# Results for crystals of space group F-43m: density, maximum atomic spin moment, density of states near the Fermi level and degree of spin polarisation near the Fermi level

For 7 crystals of space group F-43m, the density, maximum atomic spin moment, density of states near the Fermi level and degree of spin polarisation near the Fermi level come from calculations with PBEsol in Quantum ESPRESSO. The table collects them.

| crystal | density (g/cm³) | max. spin moment of an atom (μB) | DOS within 0.2 eV of the Fermi level (states/eV per atom) | degree of spin polarisation (%) |
|---|---|---|---|---|
| InCoNiCu | 9.587 | 1.1 | 1.421 | 68.84 |
| TiNiCuW | 11.011 | 0.2 | 1.336 | 4.92 |
| MnNiRhGe | 9.454 | 3.4 | 0.788 | 32.67 |
| MnNiRhSi | 8.368 | 3.3 | 0.757 | 32.62 |
| MnNiAgGe | 8.814 | 3.6 | 0.465 | 1.11 |
| SrCaScReO6 | 6.052 | 0.3 | 0.414 | 22.27 |
| SrMgZrVO6 | 4.773 | 0.7 | 0.281 | 81.41 |

The highest density belongs to TiNiCuW, at 11.011 g/cm³. The lowest belongs to SrMgZrVO6, at 4.773 g/cm³. The density of states near the Fermi level and the density tend to rise together. A higher density of states near the Fermi level usually comes with a higher density. InCoNiCu and TiNiCuW go against this. InCoNiCu has a higher density of states near the Fermi level (1.421 states/eV per atom against 1.336 states/eV per atom), yet its density is lower (9.587 g/cm³ against 11.011 g/cm³).

Whether every crystal in this list can be made is not shown by these calculations. Some are known only on paper.